**Distance to the site's neighbours and change in volume per atom of point defects in crystals that contain indium**

Below are distance to the site's neighbours and change in volume per atom of 13 point defects in crystals that contain indium. All values were calculated with MACE-MPA-0 using MACE 0.3.16.

```
crystal,crystal structure,defect,mean distance to neighbours (Å),change in volume (%)
MgZrInC,P-6m2,"O-doped, cell of 32 atoms",2.3310,-1.4
AlGaIn2N4,I-4,"Si-doped, cell of 32 atoms",1.7907,-1.1
InCuF4,C2/m,"Ge-doped, cell of 30 atoms",2.3068,-0.9
Hf2InC,P6_3/mmc,"Ag-doped, cell of 32 atoms",3.2167,-0.6
Ga2In4Sb3P3,Pmm2,25% Cd,2.8335,-0.5
AlInSbAs,R3m,"S-doped, cell of 28 atoms",2.6332,-0.2
InAs,zinc blende,12.5% Ge,2.6345,0.1
Al5InN6,P3m1,4.17% O,2.0114,0.6
Al2GaInN4,P3m1,"Y-doped, cell of 32 atoms",2.1816,0.9
Al2GaInSb4,P222,"Cd-doped, cell of 32 atoms",3.1827,1.0
In3Sb2As,P3m1,"Pb-doped, cell of 24 atoms",2.9083,1.2
Sc3InN4,Pm-3m,12.5% C,2.2937,1.3
GaIn3O6,R3,"Pb-doped, cell of 40 atoms",2.2388,3.1
```

Of all entries, Pb-doped GaIn3O6 reaches the largest change in volume per atom (3.1 %), while O-doped MgZrInC has the smallest (-1.4 %). The change in volume per atom and the distance to the site's neighbours do not follow each other in any clear way here.